# Crystals that contain lead and their calculated band gaps

Calculated values of the band gaps are reported for 8 crystals that contain lead. VASP 6.6.1 was used throughout, with SCAN as the method. The crystal structures had been relaxed beforehand with PBEsol. The values of the mean atomic mass follow from the formula of each crystal and are not computed quantities. It should be kept in mind that such calculations give no indication of whether every one of these crystals can be synthesized. Some are known only on paper.

| crystal | structure | mean atomic mass (u) | band gap (eV) |
|---|---|---|---|
| CsPbIBr2 | P4/mmm | 125.36 | 1.5 |
| Ge5Pb3 | P3m1 | 123.09 | 0.0 |
| ZrHfPb2O6 | P4/mmm | 78.01 | 2.7 |
| HfMnSi2Pb2 | C2/m | 117.33 | 0.0 |
| CdPb2Se2S | Immm | 119.47 | 0.6 |
| Zr10Pb7 | P-31m | 138.98 | 0.0 |
| La4Pb3 | I-43d | 168.18 | 0.0 |
| CaTi2PbO6 | Pmm2 | 43.90 | 2.8 |

For CsPbIBr2 and Ge5Pb3, the mean atomic mass is practically identical, at 125.36 u and 123.09 u, whereas the band gap differs markedly, at 1.5 eV and 0.0 eV. A higher mean atomic mass is generally accompanied by a smaller band gap, although the trend is not strict. A deviation is observed for CsPbIBr2 compared with HfMnSi2Pb2. Its mean atomic mass is higher (125.36 u against 117.33 u), but its band gap (1.5 eV) is larger than that of HfMnSi2Pb2 (0.0 eV).